**Calculated elastic constant C13, Poisson's ratio and transverse speed of sound of crystals that contain platinum**

For each of 9 crystals that contain platinum the table gives elastic constant C13, Poisson's ratio and transverse speed of sound from EAM calculations run in LAMMPS.

```
crystal	C13 (GPa)	Poisson's ratio	transverse speed of sound (km/s)
Co6NiPt (P-6m2)	137	0.3495	2.433
CoNi4Cu2Pt (P3m1)	85	0.3276	2.316
Co3Ni2Pt (I4_1/amd)	168	0.3505	2.303
Ni2PdPt (I4/mmm)	184	0.3724	2.022
Ni2CuPt (P3m1)	95	0.3468	2.016
Co3Cu3Pt2 (P4mm)	157	0.3640	1.980
CoCu2Pt (P4mm)	134	0.3476	1.974
Fe2Ni3Pt3 (P4mm)	175	0.3703	1.889
CoCuPt (P3m1)	112	0.3655	1.881
```

Sorting by elastic constant C13 roughly sorts by Poisson's ratio as well, with higher Poisson's ratios mostly among crystals of higher elastic constant C13. The tendency fails for Co6NiPt compared with CoCuPt. Its elastic constant C13 is higher (137 GPa against 112 GPa), but its Poisson's ratio is lower (0.3495 against 0.3655).